**Ionisation energy and minimum direct gap of films with (100) faces that contain phosphorus: calculated values**

The ionisation energy and minimum direct gap of 12 films with (100) faces that contain phosphorus are given below. These values come from calculations with HSE06@PBE in GPAW. The crystal structures were relaxed beforehand with r2SCAN.

| crystal | crystal structure | film | ionisation energy (eV) | minimum direct gap (eV) |
|---|---|---|---|---|
| Ga5As2P3(100) | C2 | 4.4 Å | 5.013 | 0.63 |
| Ga2InAs2P(100) | Imm2 | 6.1 Å | 5.536 | 1.52 |
| BeCdSn2P4(100) | I-4 | 8.5 Å | 5.139 | 1.54 |
| Ga3Sb2P(100) | Imm2 | 8.3 Å | 5.100 | 1.55 |
| Ga2In3P5(100) | C2 | 18.0 Å | 4.919 | 1.83 |
| AlGa2P3(100) | C2 | 11.6 Å | 5.886 | 1.94 |
| AlInP2(100) | P-4m2 | 10.0 Å | 5.742 | 2.09 |
| Ga5As3P2(100) | Imm2 | 3.9 Å | 5.802 | 2.40 |
| Al2InP3(100) | Imm2 | 7.9 Å | 6.080 | 2.50 |
| Al2BAsP2(100) | I-4m2 | 3.6 Å | 5.633 | 2.55 |
| Ga5P4N(100) | Imm2 | 3.7 Å | 6.364 | 3.02 |
| BiPO4(100) | Cmcm | 10.5 Å | 8.430 | 4.97 |

There is a general trend between the ionisation energy and the minimum direct gap. It is not strict, but a higher ionisation energy mostly means a larger minimum direct gap. An example against the trend is Ga2InAs2P(100) compared with Ga2In3P5(100). With 5.536 eV against 4.919 eV, Ga2InAs2P(100) has the higher ionisation energy. Its minimum direct gap, however, is smaller: 1.52 eV against 1.83 eV. For BiPO4(100) the ionisation energy is 8.430 eV, the highest value in the table. For Ga2In3P5(100) it is 4.919 eV, the lowest value.